Calculated values: distance to the site's neighbours and maximum gap near the Fermi level of silicon-doped crystals

The table below lists the distance to the site's neighbours and maximum gap near the Fermi level of 10 silicon-doped crystals, calculated with PBEsol in GPAW.

| crystal | crystal structure | defect | mean distance to neighbours (Å) | max. gap near the Fermi level (eV) |
|---|---|---|---|---|
| Ge3SnSe8 | P-4 | Si-doped, cell of 24 atoms | 2.288 | 1.37 |
| GaAlAs2 | P3m1 | Si-doped, −0.8% biaxial strain in the (0001) plane, cell of 36 atoms | 2.396 | 0.77 |
| Li7VAs4 | C2/c | Si-doped, cell of 24 atoms | 2.631 | 0.59 |
| AlGa2As3 | Cmc2_1 | Si-doped, cell of 24 atoms | 2.418 | 0.65 |
| Al2CdS4 | spinel | Si-doped, cell of 28 atoms | 2.433 | 1.40 |
| HfO2 | P2_1/c | Si-doped, cell of 24 atoms | 2.030 | 4.03 |
| GeP | – | Si-doped, sheet, cell of 36 atoms | 2.308 | 1.60 |
| Al5GaAs6 | P3m1 | Si-doped, cell of 48 atoms | 2.409 | 0.72 |
| C | diamond | Si-doped, cell of 32 atoms | 1.752 | 3.59 |
| TiO2 | P4_2/mnm | Si-doped, cell of 24 atoms | 1.828 | 1.79 |

There is a general tendency for the distance to the site's neighbours to be smaller when the maximum gap near the Fermi level is larger. Compared with Si-doped GaAlAs2, Si-doped Al2CdS4 has a larger maximum gap near the Fermi level (1.40 eV versus 0.77 eV) but a larger distance to the site's neighbours (2.433 Å versus 2.396 Å), contrary to the general pattern. Values of the maximum gap near the Fermi level extend from 4.03 eV in the case of Si-doped HfO2 to 0.59 eV in the case of Si-doped Li7VAs4. The 4 crystals that contain arsenic have a mean maximum gap near the Fermi level of 0.68 eV, compared with 2.30 eV for the rest.